For 13 films with (100) faces, we calculated the surface energy and mean nearest-neighbour distance. The calculations used MACE-MPA-0 and were carried out in MACE 0.3.16.

\begin{tabular}{lrrrr}
\hline
crystal & crystal structure & film & surface energy (J/m²) & mean nearest-neighbour distance (Å) \\
\hline
Co3Ag(100) & I4/mmm & 5.5 Å & 1.8 & 2.5459 \\
Pb6SeS5(100) & C2/m & 12.8 Å & 0.2 & 2.7904 \\
Ni2SiGe(100) & Pmn2\_1 & 6.7 Å & 1.6 & 2.3011 \\
ZrGeO4(100) & Cmmm & 6.5 Å & 0.5 & 1.9083 \\
TaW(100) & Cmmm & 9.6 Å & 3.3 & 2.7376 \\
Al3InAs4(100) & I4/mmm & 10.7 Å & 0.2 & 2.6168 \\
YAlO3(100) & Pnma & 5.3 Å & 1.2 & 1.9242 \\
Ni2Au(100) & C2/m & 13.1 Å & 0.9 & 2.5395 \\
ZrO2(100) & I4\_1/amd & 8.1 Å & 0.8 & 2.0337 \\
YNbO4(100) & P2\_1 & 10.4 Å & 0.8 & 2.0180 \\
LiIn4Cu(100) & I422 & 10.1 Å & 0.5 & 2.7645 \\
TiW(100) & Cmmm & 7.8 Å & 2.5 & 2.6926 \\
WSi2(100) & I4/mmm & 9.7 Å & 2.8 & 2.5578 \\
\hline
\end{tabular}

Knowing the mean nearest-neighbour distance of a crystal here says little about its surface energy. On average, the surface energy is 2.9 J/m² for the 3 crystals that contain tungsten. For the rest, it is 0.8 J/m². The mean nearest-neighbour distance of TaW(100) is 2.7376 Å, and that of LiIn4Cu(100) is 2.7645 Å. These are nearly the same. The surface energy, 3.3 J/m² against 0.5 J/m², is clearly not.